Table of work function and mean nearest-neighbour distance for films that contain zinc

Listed here are 9 films that contain zinc and their work function and mean nearest-neighbour distance, each value calculated by SIESTA 5.4.2 with WC.

```
crystal            crystal structure                     film  work function (eV)  mean nearest-neighbour distance (Å)
MgZn2N2(11-20)                 P-3m1                    5.0 Å                 4.5                                 2.05
Mg3ZnCu2O6(100)                    –  13 Å, Cu at the surface                 5.4                                 2.11
Zn3Hg3Br2F10(100)                  –  10 Å, Br at the surface                 5.5                                 2.12
ZnNi(110)                     P4/mmm                    5.8 Å                 4.5                                 2.43
BaNa2Zn6Sn6(100)                   –   7 Å, Na at the surface                 4.1                                 2.85
Cs2BaZn6Sn6(100)                   –   7 Å, Cs at the surface                 3.4                                 2.89
BaZn2Sn2(100)                      –   7 Å, Ba at the surface                 3.6                                 2.89
Rb2BaZn6Sn6(100)                   –   7 Å, Rb at the surface                 3.6                                 2.89
MgZnPb2(100)                       –  11 Å, Zn at the surface                 3.8                                 3.06
```

Work function is largest for Zn3Hg3Br2F10(100) (5.5 eV) and smallest for Cs2BaZn6Sn6(100) (3.4 eV). A larger mean nearest-neighbour distance generally goes with a smaller work function here, though not in every case. Compare Zn3Hg3Br2F10(100) and MgZn2N2(11-20). Zn3Hg3Br2F10(100) has a larger mean nearest-neighbour distance (2.12 Å vs 2.05 Å), but its work function is larger: 5.5 eV vs 4.5 eV. For the 4 crystals that contain tin, mean work function is 3.7 eV. For all others it is 4.7 eV.